On the minimum direct gap, ionisation energy and electron affinity of films with (11-20) faces

For 13 films with (11-20) faces, minimum direct gap, ionisation energy and electron affinity were calculated with PBEsol in SIESTA and are tabulated below. Relaxation of the structures was done earlier with PBE.

\begin{tabular}{lrrrrr}
\hline
crystal & crystal structure & film & minimum direct gap (eV) & ionisation energy (eV) & electron affinity (eV) \\
\hline
RbLuSO(11-20) & R3m & 5.5 Å & 2.089 & 3.87 & 1.8 \\
YAlO3(11-20) & R-3c & 10.6 Å & 3.989 & 6.44 & 2.5 \\
MgScGaO4(11-20) & R3m & 6.7 Å & 3.130 & 5.81 & 2.7 \\
Mg2SeS(11-20) & P3m1 & 10.3 Å & 2.974 & 6.10 & 3.1 \\
ZnCdSeS(11-20) & P3m1 & 4.1 Å & 2.803 & 6.24 & 3.4 \\
GaInSbAs(11-20) & R3m & 4.4 Å & 1.606 & 4.97 & 3.7 \\
GaAlP2(11-20) & P3m1 & 7.8 Å & 1.864 & 5.62 & 3.9 \\
Ge(11-20) & R-3 & 12.5 Å, H-capped & 0.511 & 4.30 & 4.0 \\
AlGaAsN(11-20) & R3m & 7.1 Å & 0.828 & 4.84 & 4.1 \\
CsKPtBr3Cl3(11-20) & R3m & 3.7 Å & 1.833 & 6.31 & 4.5 \\
GaInP2(11-20) & R3m & 6.1 Å & 0.730 & 5.29 & 4.7 \\
Ga4As3P(11-20) & R3m & 6.0 Å & 0.633 & 5.07 & 4.7 \\
AlGa2As3(11-20) & P3m1 & 6.1 Å & 0.606 & 5.14 & 4.8 \\
\hline
\end{tabular}

The largest minimum direct gap belongs to YAlO3(11-20) (3.989 eV), the smallest to Ge(11-20) (0.511 eV). A larger electron affinity mostly goes with a smaller minimum direct gap. This does not hold for GaInP2(11-20) and Ge(11-20). Although GaInP2(11-20) has the larger electron affinity (4.7 eV against 4.0 eV), its minimum direct gap of 0.730 eV is larger than the 0.511 eV of Ge(11-20). In a further exception, the electron affinity of MgScGaO4(11-20) is larger than that of RbLuSO(11-20), 2.7 eV against 1.8 eV, while its minimum direct gap is larger, 3.130 eV against 2.089 eV. Crystals that contain oxygen (3 in all) average 3.069 eV in minimum direct gap, against 1.439 eV for the remaining ones.